Calculated surface energy and density of states near the Fermi level for films that contain silver

This table covers 13 films that contain silver. For each, the surface energy and density of states near the Fermi level were computed with r2SCAN. VASP was used.

| crystal | crystal structure | film | surface energy (J/m²) | DOS within 0.2 eV of the Fermi level (states/eV per atom) |
|---|---|---|---|---|
| CsAgF3(100) | I4/mcm | 12.6 Å | 0.357 | 0.2 |
| Ag2F(11-20) | CdI2 type | 4.4 Å | 0.845 | 0.2 |
| AgAu3(100) | I4/mmm | 6.1 Å | 1.057 | 0.2 |
| AgAu2(0001) | CdI2 type | 7.0 Å | 0.745 | 0.3 |
| Ag8Au(100) | I4/mmm | 17.2 Å | 1.082 | 0.3 |
| ZnCuAgPt(110) | Pmm2 | 8.9 Å | 1.154 | 0.3 |
| BaAg2Ge2(100) | I4/mmm | 9.1 Å | 0.821 | 0.4 |
| Ag2Mo3(100) | C2/m | 20.4 Å | 2.634 | 0.6 |
| ScAg(110) | CsCl type | 12.0 Å | 1.246 | 0.8 |
| ThAg2(11-20) | P6/mmm | 9.6 Å | 1.369 | 1.0 |
| Sc5NiAg4(110) | P4/mmm | 4.6 Å | 1.191 | 1.0 |
| Th2Ag(101) | I4/mcm | 4.5 Å | 1.223 | 1.1 |
| AgRu(11-20) | R-3m | 5.4 Å | 1.646 | 1.4 |

Crystals with a higher surface energy mostly have a higher density of states near the Fermi level as well. This is a tendency, not a strict rule. Ag2Mo3(100) is an exception. Its surface energy is higher than that of Th2Ag(101) (2.634 J/m² against 1.223 J/m²). Yet its density of states near the Fermi level, 0.6 states/eV per atom, is lower than that of Th2Ag(101), 1.1 states/eV per atom.